This table lists 14 aluminium-doped crystals that contain silicon. For each one it gives the change in volume per atom and distance to the site's neighbours. All values were calculated with SevenNet-0 in SevenNet 0.13.0.

```
crystal    crystal structure                                                                 defect  change in volume (%)  mean distance to neighbours (Å)
Hf3Si2                P4/mbm                                             Al-doped, cell of 30 atoms                   0.8                            2.790
WMoSi2Ge2               Cmmm                                             Al-doped, cell of 36 atoms                  −0.1                            2.684
CoNi3Si4                  Pm      Al-doped, +2% biaxial strain in the (100) plane, cell of 32 atoms                   1.3                            2.569
Si5Sn3                   R3m                                             Al-doped, cell of 32 atoms                  −1.1                            2.542
Zr3Cu4Si2              P-62m                                             Al-doped, cell of 27 atoms                   0.8                            2.508
SiGe6Sn                  R3m                                             Al-doped, cell of 32 atoms                   0.2                            2.501
SiGe7                   P3m1                                             Al-doped, cell of 32 atoms                   0.3                            2.488
Si2Sn                  I-4m2                                             Al-doped, cell of 30 atoms                  −1.1                            2.469
BaSrSi4                 P2/m                                             Al-doped, cell of 24 atoms                   0.7                            2.466
Si9Ge5                   R3m                                             Al-doped, cell of 42 atoms                   0.2                            2.456
Si7Ge                  P-43m                                             Al-doped, cell of 64 atoms                   0.3                            2.452
InCuSiSe4                I-4                                             Al-doped, cell of 35 atoms                  −0.2                            2.416
HfSiC2                   R3m                                             Al-doped, cell of 28 atoms                   1.1                            2.084
SiC5                    P3m1  Al-doped, +0.75% biaxial strain in the (0001) plane, cell of 54 atoms                   0.9                            1.982
```

The change in volume per atom doesn't tell you much about the distance to the site's neighbours here. They aren't related in any clear way. Mean change in volume per atom: −0.7 % for the 3 crystals that contain tin, 0.6 % for the others.